Transverse speed of sound, formation energy and volume per atom for crystals that contain barium

Calculations with LDA in Quantum ESPRESSO gave the transverse speed of sound, formation energy and volume per atom shown here. The table contains 9 crystals that contain barium.

```
crystal,transverse speed of sound (km/s),formation energy (eV/atom),volume per atom (Å³)
Ba3ZnCd2 (P-3m1),1.660,-0.250,32.77
BaLiH3 (cubic perovskite),3.329,-0.680,11.86
Ba3PbSe4 (Pm-3m),1.996,-1.663,32.67
BaTiS3 (R3m),2.837,-1.833,21.11
Ba3CdO4 (Pm-3m),2.452,-2.296,18.66
Ba2ScGaO4F2 (I4/mmm),3.617,-3.327,13.05
Ba2TaAlO6 (Fm-3m),3.794,-3.419,12.28
BaSrTi2O6 (Fm-3m),4.638,-3.541,11.90
Ba3CdF8 (Pm-3m),2.191,-3.597,16.97
```

A larger volume per atom tends to go with a lower transverse speed of sound. The rule does not hold for every pair. Against the trend, the transverse speed of sound of BaTiS3 is higher than that of Ba3CdF8, at 2.837 km/s against 2.191 km/s. This holds although the volume per atom of BaTiS3 is larger, at 21.11 Å³ against 16.97 Å³. The transverse speed of sound ranges from 1.660 km/s for Ba3ZnCd2 to 4.638 km/s for BaSrTi2O6. BaLiH3 and BaSrTi2O6 have nearly the same volume per atom, at 11.86 Å³ and 11.90 Å³. Their values of the transverse speed of sound differ clearly, at 3.329 km/s and 4.638 km/s.